Entries: 13 crystals that contain titanium. Columns: formation energy and minimum direct gap, as calculated with r2SCAN in VASP 6.6.1. The mean atomic mass is not a calculated result. It follows from the formula.

```
crystal     structure  formation energy (eV/atom)  minimum direct gap (eV)  mean atomic mass (u)
Ca2HfTiO6      P4/mmm                     −3.4872                      2.5                    40
Ba2SrTi3O9         Cm                     −3.4636                      2.8                    43
Ba2SrTi3O9      P-3m1                     −3.4614                      2.4                    43
SrSc2TiO6         R32                     −3.3854                      2.6                    32
Ba2Ti3PbO9      P-3m1                     −3.1538                      2.5                    51
YTi2CuO6       Pmn2_1                     −3.0456                      0.9                    34
CaTi2PbO6        Amm2                     −3.0039                      3.0                    44
BaTi2SnO6      P4/mmm                     −2.9090                      1.8                    45
NaTi2BiO6          R3                     −2.6852                      3.1                    42
KTi2BiO6        Fm-3m                     −2.6007                      2.1                    44
TiGe2O6            C2                     −2.2297                      4.8                    32
TiSi4C5           R3m                     −0.2977                      1.5                    22
TiSi4C5         I-4m2                     −0.2801                      1.3                    22
```

No clear link between the minimum direct gap and the formation energy is visible here. The minimum direct gap ranges from 0.9 eV for YTi2CuO6 to 4.8 eV for TiGe2O6.